For 14 crystals that contain cadmium, the band gap and density were calculated with PBEsol, using Quantum ESPRESSO 7.5. The values are collected below.

| crystal | band gap (eV) | density (g/cm³) |
|---|---|---|
| In2CdTe4 (I-4) | 0.76 | 5.9 |
| CdSnSeO2 (P4/mmm) | 0.00 | 6.5 |
| MgCd4Te5 (R3m) | 0.84 | 5.4 |
| LiMgCdPd (F-43m) | 0.00 | 6.3 |
| Cd5HgTe5Se (Cm) | 0.24 | 6.1 |
| Al4CdAs4S (R3m) | 1.43 | 4.0 |
| GaCdCuO3 (P3m1) | 0.00 | 7.4 |
| CsCdBr3 (P6_3/mmc) | 2.81 | 4.8 |
| Cd6Te2SeS3 (Pmm2) | 0.43 | 5.4 |
| CdHgTeSe (Pmm2) | 0.00 | 6.8 |
| MgSc2V2Cd (Cmmm) | 0.00 | 4.9 |
| CdPb3Te2S2 (Cmm2) | 0.00 | 7.7 |
| Mg3Zn2CdO6 (Pm) | 1.13 | 4.6 |
| Ba3CdO4 (Pm-3m) | 0.00 | 6.3 |

No crystal here has a density above that of CdPb3Te2S2, which is 7.7 g/cm³, and none has one below that of Al4CdAs4S, which is 4.0 g/cm³. Sorting by band gap roughly sorts by density as well, but in the opposite direction. One case against the tendency: Cd5HgTe5Se has a band gap of 0.24 eV and MgSc2V2Cd one of 0.00 eV, but the density of Cd5HgTe5Se (6.1 g/cm³) is higher than that of MgSc2V2Cd (4.9 g/cm³).

With PBEsol, calculated band gaps tend to come out smaller than measured values.